**Band gap, electron affinity and ionisation energy of films that contain scandium**

VASP 6.6.1 was used with HSEsol for all entries. The table holds band gap, electron affinity and ionisation energy. It covers 11 films that contain scandium. The geometries were not relaxed in this step. They had been relaxed with PBEsol before.

| crystal | crystal structure | film | band gap (eV) | electron affinity (eV) | ionisation energy (eV) |
|---|---|---|---|---|---|
| ScInCu2O4(010) | C2/m | 4.9 Å | 1.821 | 3.3 | 5.128 |
| Y2ScGaN4(010) | Cm | 8.1 Å | 1.409 | 2.6 | 3.981 |
| Sc5Al5In10As4N16(010) | – | 8 Å, As at the surface | 1.880 | 4.2 | 6.108 |
| ScInN2(11-20) | P3m1 | 5.3 Å | 1.875 | 3.3 | 5.127 |
| CaScTlN2(11-20) | R3m | 6.8 Å | 2.073 | 2.1 | 4.180 |
| Sc2Ga3N5(110) | – | 8 Å, Sc at the surface | 1.526 | 2.0 | 3.491 |
| Y6Sc3Al3S4O14(11-20) | – | 8 Å, S at the surface | 4.435 | 3.5 | 7.972 |
| Sc2BiBrO4(101) | P4/mmm | 3.6 Å | 3.365 | 3.1 | 6.494 |
| ScAlAsP(100) | Pmn2_1 | 6.1 Å | 1.450 | 3.6 | 5.091 |
| Y6Sc3Al3Se4O14(11-20) | – | 8 Å, Se at the surface | 3.715 | 3.7 | 7.447 |
| Y2ScAlN4(010) | C2/m | 4.9 Å | 1.351 | 2.4 | 3.712 |

The top value of the band gap belongs to Y6Sc3Al3S4O14(11-20): 4.435 eV. The bottom value belongs to Y2ScAlN4(010): 1.351 eV. Compare the ionisation energy with the band gap. Crystals with a higher ionisation energy mostly have a larger band gap too. This is a tendency, not a rule. ScInCu2O4(010) and CaScTlN2(11-20) break this trend. ScInCu2O4(010) has the higher ionisation energy of the two, 5.128 eV against 4.180 eV. Yet its band gap is smaller: 1.821 eV against 2.073 eV. Averages help here. The 4 crystals that contain oxygen reach a mean band gap of 3.334 eV. The rest give a mean of 1.652 eV.